# Results for phosphorus vacancies: maximum shift of a host atom, maximum atomic spin moment and outward shift of the neighbours

The following table summarises maximum shift of a host atom, maximum atomic spin moment and outward shift of the neighbours for 16 phosphorus vacancies. The values were computed in VASP at the PBE level.

\begin{tabular}{lrrrrr}
\hline
crystal & crystal structure & defect & max. shift of a host atom (Å) & max. spin moment of an atom (μB) & mean outward shift of neighbours (Å) \\
\hline
ZrP2H2O6 & – & P vacancy, sheet, cell of 32 atoms & 1.58 & 0.4 & -0.474 \\
Ga2PN & P3m1 & P vacancy (site 1 of 3), cell of 35 atoms & 0.31 & 0.2 & -0.261 \\
Al4AsP3 & P-4m2 & P vacancy (site 2 of 2), +1.5\% biaxial strain in the (001) plane, cell of 31 atoms & 0.20 & 0.1 & -0.157 \\
B3PN2 & Cm & P vacancy (site 2 of 2), cell of 35 atoms & 0.42 & 0.2 & -0.153 \\
AlP & zinc blende & P vacancy, cell of 53 atoms & 0.14 & 0.0 & -0.144 \\
Al4SbAsP2 & Cm & P vacancy (site 2 of 2), cell of 31 atoms & 0.85 & 0.1 & -0.132 \\
Al3PN2 & Imm2 & P vacancy, cell of 29 atoms & 0.35 & 0.0 & -0.130 \\
Ga4AsP3 & P-4m2 & P vacancy (site 2 of 2), cell of 31 atoms & 0.13 & 0.1 & -0.121 \\
Mg2PCl & P3m1 & P vacancy, cell of 35 atoms & 0.37 & 0.0 & -0.059 \\
InBSbP & R3m & P vacancy, cell of 27 atoms & 0.44 & 0.2 & 0.138 \\
FeP2 & Pnnm & P vacancy, cell of 23 atoms & 0.32 & 0.2 & 0.165 \\
B4SbP3 & P-43m & P vacancy, cell of 31 atoms & 0.24 & 0.1 & 0.174 \\
BP & I-4m2 & P vacancy, +1.6\% biaxial strain in the (001) plane, cell of 31 atoms & 0.18 & 0.1 & 0.182 \\
GaBP2 & R3m & P vacancy (next to 3 B and 1 Ga), +1\% biaxial strain in the (0001) plane, cell of 27 atoms & 0.61 & 0.1 & 0.226 \\
MgVPBr & P4/mmm & P vacancy, cell of 31 atoms & 0.49 & 2.6 & 0.311 \\
Al6GaBP8 & P-42m & P vacancy (next to 1 B), cell of 31 atoms & 0.57 & 0.1 & 0.572 \\
\hline
\end{tabular}

The outward shift of the neighbours and the maximum shift of a host atom do not appear to be related in any clear way here. At the ends of the range of the outward shift of the neighbours stand the P vacancy in Al6GaBP8 (0.572 Å) and the P vacancy in ZrP2H2O6 (-0.474 Å). If the table is divided, the 6 crystals that contain boron give a mean outward shift of the neighbours of 0.190 Å, and the others give -0.100 Å.